Crystals that contain carbon: elastic constant C13 and formation energy

The table gives elastic constant C13 and formation energy of 11 crystals that contain carbon. These are calculated values, obtained with PET-OMat-S in UPET 0.3.1.

```
crystal	C13 (GPa)	formation energy (eV/atom)
Y3V3Tl2C2 (P-4m2)	42.1	-0.10
Si4GeC5 (P3m1)	48.3	-0.12
Si3GeC4 (P3m1)	48.4	-0.09
TaSi7C8 (R3m)	76.5	-0.17
LaCeB8C4 (I4/mmm)	83.9	-0.01
Ta3Si3Ge5C (P3m1)	89.5	0.35
Ti2Nb4C3 (P-3m1)	91.8	-0.55
ZrNbMoC2 (R3m)	130.2	-0.51
Ti7CN6 (R-3m)	172.0	-1.66
WC (WC type)	174.8	-0.18
HfNb4C5 (R-3m)	181.0	-0.63
```

- The trend is negative. Crystals whose elastic constant C13 is higher usually show a lower formation energy.
- Ta3Si3Ge5C and Si4GeC5 go against this. Ta3Si3Ge5C has the higher elastic constant C13 (89.5 GPa against 48.3 GPa), yet its formation energy is higher: 0.35 eV/atom against -0.12 eV/atom.
- The same kind of exception occurs for LaCeB8C4 and Y3V3Tl2C2. LaCeB8C4 has the higher elastic constant C13, 83.9 GPa compared with 42.1 GPa. Its formation energy, however, is higher, -0.01 eV/atom compared with -0.10 eV/atom.
- With 172.0 GPa and 174.8 GPa, Ti7CN6 and WC match in elastic constant C13. In formation energy they differ, at -1.66 eV/atom and -0.18 eV/atom.
- For crystals that contain silicon (4 of them), the average elastic constant C13 is 65.7 GPa. For the others it is 125.1 GPa.